I calculated the elastic constant C12 and Young's modulus for 9 crystals that contain tantalum with PBEsol, using the unnamed code, and put the results in the table below. Keep in mind that calculations like these don't tell you whether all of these crystals can actually be made. Some of them exist only on paper.

\begin{tabular}{lrr}
\hline
crystal & C12 (GPa) & Young's modulus (GPa) \\
\hline
Ti2TaSi2 (P4/mbm) & 97.70 & 295.98 \\
TaN (wurtzite) & 187.22 & 195.01 \\
BaTaS3 (P6\_3/mmc) & 38.32 & 40.82 \\
TaMo2 (P4/mmm) & 163.29 & 284.19 \\
TaVRuW (F-43m) & 173.55 & 289.33 \\
Ti2TaBi (P4/mmm) & 104.78 & 175.69 \\
TaWMoC2 (R3m) & 181.26 & 372.18 \\
Ba2TaSbO6 (P4/mmm) & 77.15 & 168.21 \\
Rb2KTaNb2O9 (P3m1) & 90.20 & 96.75 \\
\hline
\end{tabular}

Of all the crystals listed, TaN has the highest elastic constant C12 and BaTaS3 the lowest elastic constant C12: 187.22 GPa and 38.32 GPa, respectively. There is a general tendency for the Young's modulus to be higher where the elastic constant C12 is higher, with some exceptions. A case that breaks the pattern is TaN. Its elastic constant C12 is higher than that of Ti2TaSi2 (187.22 GPa vs. 97.70 GPa), and still its Young's modulus is lower, 195.01 GPa against 295.98 GPa for Ti2TaSi2.